### Maximum atomic spin moment and density of states near the Fermi level of films with (001) faces

Listed here are 13 films with (001) faces with their maximum atomic spin moment and density of states near the Fermi level, calculated with r2SCAN in VASP. The crystal structures had been relaxed beforehand with PBE.

| crystal | crystal structure | film | max. spin moment of an atom (μB) | DOS within 0.2 eV of the Fermi level (states/eV per atom) |
|---|---|---|---|---|
| MnGe(001) | P2_13 | 7.1 Å | 3.6 | 0.59 |
| Li2MnCoAs2(001) | P-4m2 | 18.7 Å | 3.5 | 0.48 |
| MnB(001) | Pnma | 6.2 Å | 3.4 | 0.50 |
| MnP(001) | Pnma | 5.8 Å | 3.2 | 0.55 |
| Fe(001) | bcc | 11.3 Å | 3.2 | 0.60 |
| Fe2Ni3(001) | – | 13 Å, Ni at the surface | 3.0 | 0.79 |
| Fe4B3(001) | C2/c | 3.7 Å | 2.8 | 0.38 |
| CrP(001) | Pnma | 8.9 Å | 2.6 | 0.54 |
| FeB(001) | Cmcm | 10.3 Å | 2.2 | 0.55 |
| Co3Ir2(001) | Immm | 6.5 Å | 2.1 | 1.21 |
| Co5Ru(001) | P2/m | 18.6 Å | 2.0 | 0.79 |
| Co3Cu2(001) | Immm | 12.6 Å | 1.9 | 0.80 |
| V4GaS8(001) | F-43m | 14.6 Å | 1.6 | 0.23 |

The maximum atomic spin moment and the density of states near the Fermi level show no clear relation in this table.